The table below lists distance to the site's neighbours, substitution energy and change in volume per atom for 13 chlorine-doped crystals that contain oxygen, calculated with SevenNet-0 in SevenNet.

```
crystal   crystal structure                      defect  mean distance to neighbours (Å)  substitution energy (eV)  change in volume (%)
ZrP2O7                 Pa-3  Cl-doped, cell of 40 atoms                             2.12                      3.67                -0.813
ReO3              ReO3 type  Cl-doped, cell of 32 atoms                             2.23                      2.34                -0.084
YScSiO5                  C2  Cl-doped, cell of 32 atoms                             2.09                      4.19                 2.318
CuO                P4_2/mmc  Cl-doped, cell of 32 atoms                             2.18                      1.33                 2.695
MgZn5O6                P3m1  Cl-doped, cell of 36 atoms                             2.44                      1.98                 3.602
TaNb3O8                Cmmm  Cl-doped, cell of 24 atoms                             2.55                      2.43                 4.226
ZnBe3O4                Amm2  Cl-doped, cell of 32 atoms                             2.08                      3.72                 4.276
TiO2               P4_2/mnm  Cl-doped, cell of 24 atoms                             2.40                      2.52                 5.406
KNaTa2O6             P4/mmm  Cl-doped, cell of 40 atoms                             2.46                      3.06                 5.439
SnSiO4                 P2_1  Cl-doped, cell of 24 atoms                             2.23                      2.77                 5.793
ZrHf3O8                Pmm2  Cl-doped, cell of 24 atoms                             2.66                      4.05                 7.127
Zr3TiO8               I-42m  Cl-doped, cell of 24 atoms                             2.59                      3.35                 7.687
YTaO4                  P2/c  Cl-doped, cell of 24 atoms                             2.47                      4.44                 8.653
```

Change in volume per atom is largest for Cl-doped YTaO4 (8.653 %) and smallest for Cl-doped ZrP2O7 (-0.813 %). Distance to the site's neighbours generally follows change in volume per atom: crystals whose change in volume per atom is larger mostly have a larger distance to the site's neighbours. The tendency does not hold for Cl-doped ZnBe3O4 and Cl-doped ReO3. With change in volume per atom values of 4.276 % and -0.084 %, the distance to the site's neighbours of Cl-doped ZnBe3O4 is smaller: 2.08 Å against 2.23 Å.